Gap between filled and empty levels and defect formation energy across point defects in crystals that contain gallium

For 8 point defects in crystals that contain gallium, the gap between filled and empty levels and defect formation energy given below were calculated at the r2SCAN level using the unnamed plane-wave code.

| crystal | crystal structure | defect | gap between filled and empty levels (eV) | defect formation energy (eV) |
|---|---|---|---|---|
| Al3GaO6 | Cm | Al vacancy (site 2 of 3), cell of 29 atoms | 0.560 | 12.729 |
| Ga2SbAs | P-4m2 | Sb vacancy, cell of 31 atoms | 0.000 | 2.740 |
| Ga4In3As2P5 | Cm | As-on-Ga antisite (site 2 of 4), cell of 28 atoms | 0.372 | 2.515 |
| Ga3InAs4 | Amm2 | As vacancy (next to 2 Ga and 2 In), cell of 31 atoms | 0.000 | 2.460 |
| Ga2InP3 | P6_3mc | P vacancy (next to 1 Ga and 3 In), cell of 35 atoms | 0.000 | 2.368 |
| ZnAlGaSe4 | I-4 | Ga-on-Al antisite, cell of 35 atoms | 2.421 | 0.763 |
| Ga3AsP2 | Cm | Li interstitial, cell of 37 atoms | 0.000 | 0.679 |
| Ga3InS6 | R3 | In-on-Ga antisite (site 3 of 3), cell of 30 atoms | 1.059 | -0.063 |

The defect formation energy and the gap between filled and empty levels of these crystals do not appear to be related in any systematic way. Averaged over the 4 crystals that contain arsenic, the gap between filled and empty levels is 0.093 eV. For the remaining crystals the mean is 1.010 eV. The defects considered are neutral. Their energies are given for exchange of atoms with the pure elements.